# Gap between filled and empty levels, defect formation energy and outward shift of the neighbours of point defects in crystals that contain zinc

This table covers 6 point defects in crystals that contain zinc. It gives their gap between filled and empty levels, defect formation energy and outward shift of the neighbours, calculated with LDA. The program was the unnamed code.

```
crystal      crystal structure                                             defect  gap between filled and empty levels (eV)  defect formation energy (eV)  mean outward shift of neighbours (Å)
ZnBe5O6                     Cm         Be vacancy (site 5 of 5), cell of 35 atoms                                       0.0                           8.7                                   0.2
ScZnInO4                   R3m                       Sc vacancy, cell of 27 atoms                                       0.0                          12.8                                   0.2
Zn2CdHg2Te5                 Cm  Hg-on-Zn antisite (site 2 of 2), cell of 30 atoms                                       0.1                           0.5                                   0.2
ZnCd3Te4                 P-43m                Cd-on-Zn antisite, cell of 32 atoms                                       0.7                           0.0                                   0.1
Zn3BeCd4Te8                 Pm  Zn-on-Cd antisite (site 2 of 4), cell of 32 atoms                                       1.0                          -0.1                                  -0.1
ZnCu2GeSe4                 I-4                       Ge vacancy, cell of 31 atoms                                       0.0                           2.3                                  -0.2
```

For the 3 crystals that contain cadmium, the gap between filled and empty levels averages 0.6 eV. The remaining crystals average 0.0 eV. The defect formation energy and the gap between filled and empty levels tend to move in opposite directions. A higher defect formation energy usually comes with a smaller gap between filled and empty levels. All defects carry no charge. Energies are given for exchange of atoms with the pure elements.